The table lists the calculated Young's modulus, elastic constant C13, elastic constant C44 and elastic constant C12 of 14 crystals of space group R3, obtained with PET-OMAD-S in UPET 0.3.1.

```
crystal	Young's modulus (GPa)	C13 (GPa)	C44 (GPa)	C12 (GPa)
Si13Ge	125.31	45.1	45	53.9
MgZnSn2O6	166.02	90.0	50	130.8
Ag6BiPS6	21.96	26.8	9	39.3
Li2ZrMoO6	160.14	63.0	66	46.3
Zn2GePbO6	178.22	112.4	59	143.0
Al2Ga3InN6	240.95	89.0	80	122.5
Li2TiMoO6	141.58	64.0	41	52.8
Ta3MoSe6	159.57	104.8	111	82.6
Zn2WGeO6	113.32	73.3	41	88.3
Nb3V3GaGe	150.91	123.5	64	121.0
Cd6TeSe5	38.07	35.1	12	41.4
Si5GeSnC5	279.57	71.3	101	100.1
Mg2SiGeSe6	74.46	36.2	23	44.6
Li2HfMoO6	169.43	70.1	69	50.8
```

Ag6BiPS6 has the lowest Young's modulus (21.96 GPa), and Si5GeSnC5 the highest (279.57 GPa). The Young's modulus broadly follows the elastic constant C44: crystals whose elastic constant C44 is higher mostly have a higher Young's modulus.

The tendency does not hold for Ta3MoSe6 and Zn2GePbO6: the elastic constant C44 of Ta3MoSe6 is higher (111 GPa against 59 GPa), while its Young's modulus is lower (159.57 GPa against 178.22 GPa). The tendency likewise fails for Nb3V3GaGe and MgZnSn2O6, since Nb3V3GaGe combines the higher elastic constant C44, 64 GPa against 50 GPa, with a lower Young's modulus, 150.91 GPa against 166.02 GPa. The Young's modulus increases steadily down the group: Li2TiMoO6 141.58 GPa, Li2ZrMoO6 160.14 GPa, Li2HfMoO6 169.43 GPa. The Young's modulus averages 90.70 GPa among the 3 crystals that contain selenium and 158.86 GPa among the rest. Some of these crystals exist only on paper, and calculations of this kind cannot show whether all of them can be made.